The following table gives effective hole mass and band gap for 6 crystals that contain germanium. The values were obtained from TASK calculations performed with VASP 6.6.1. The structures used here are those obtained from an earlier relaxation with r2SCAN. The mean atomic mass is not a calculated result but follows directly from the chemical formula.

| crystal | structure | hole mass (mₑ) | band gap (eV) | mean atomic mass (u) |
|---|---|---|---|---|
| Ge2PN3 | P2_1 | 0.6 | 1.4 | 36.4 |
| Cu4SiGeS6 | P1 | 0.7 | 1.1 | 45.6 |
| ZrHf2GeO8 | C2/m | 2.0 | 3.8 | 54.1 |
| Cd2SiGeP4 | I-4 | 0.3 | 2.0 | 56.2 |
| Cd2SiGeAs2P2 | C2 | 0.3 | 1.6 | 67.2 |
| Cd2SiGeAs4 | I-4 | 0.2 | 1.1 | 78.2 |

The table shows mean atomic mass and effective hole mass moving in opposite directions: where the mean atomic mass is higher, the effective hole mass is mostly smaller. The tendency does not hold for ZrHf2GeO8 and Ge2PN3. Although ZrHf2GeO8 has a higher mean atomic mass (54.1 u, against 36.4 u for Ge2PN3), its effective hole mass of 2.0 mₑ is larger than the 0.6 mₑ of Ge2PN3. Among the crystals listed, ZrHf2GeO8 has the largest effective hole mass (2.0 mₑ) and Cd2SiGeAs4 the smallest (0.2 mₑ).